### Point defects in crystals that contain zinc: defect formation energy, outward shift of the neighbours and maximum shift of a host atom

The table lists the defect formation energy, outward shift of the neighbours and maximum shift of a host atom of 11 point defects in crystals that contain zinc. All values were calculated with SevenNet-0+D3(BJ) in SevenNet 0.13.0.

| crystal | crystal structure | defect | defect formation energy (eV) | mean outward shift of neighbours (Å) | max. shift of a host atom (Å) |
|---|---|---|---|---|---|
| Sc3Zn2InO8 | Cm | O vacancy (site 5 of 8), cell of 27 atoms | 4.611 | -0.081 | 0.38 |
| Zn3P2S8 | P-4n2 | Zn vacancy (site 1 of 2), cell of 25 atoms | 2.350 | 0.152 | 0.75 |
| MgZn4CdO6 | P3m1 | Zn vacancy (site 2 of 4), cell of 35 atoms | 5.304 | 0.378 | 0.39 |
| Mg5ZnO6 | C2/m | O vacancy (next to 5 Mg and 1 Zn), cell of 35 atoms | 6.811 | -0.038 | 0.58 |
| ZnIn2S4 | spinel | In-on-Zn antisite, cell of 28 atoms | 0.542 | 0.121 | 0.12 |
| MgZnO2 | P3m1 | O vacancy (next to 4 Mg), cell of 31 atoms | 6.740 | -0.037 | 0.05 |
| MgZn5O6 | P3m1 | O vacancy (site 3 of 6), cell of 35 atoms | 6.202 | -0.112 | 0.31 |
| MgZnSeS | P3m1 | Mg vacancy (next to 1 S and 3 Se), cell of 47 atoms | 4.202 | -0.254 | 0.32 |
| ZnCdSe2 | Pmc2_1 | Se vacancy (site 2 of 2), cell of 31 atoms | 2.828 | -0.023 | 0.63 |
| Mg3ZnF8 | Pmmm | Mg vacancy (site 3 of 3), cell of 35 atoms | 11.951 | 0.160 | 0.18 |
| ZnCdTe2 | P-4m2 | Cd vacancy, cell of 31 atoms | 1.367 | -0.380 | 0.40 |

The outward shift of the neighbours of the Zn vacancy in MgZn4CdO6 is the largest in this set, at 0.378 Å. At the other end, the Cd vacancy in ZnCdTe2 has an outward shift of the neighbours of -0.380 Å. No clear trend links the defect formation energy to the outward shift of the neighbours here. Defect energies are given for neutral defects. The reference for exchanged atoms is the pure elements.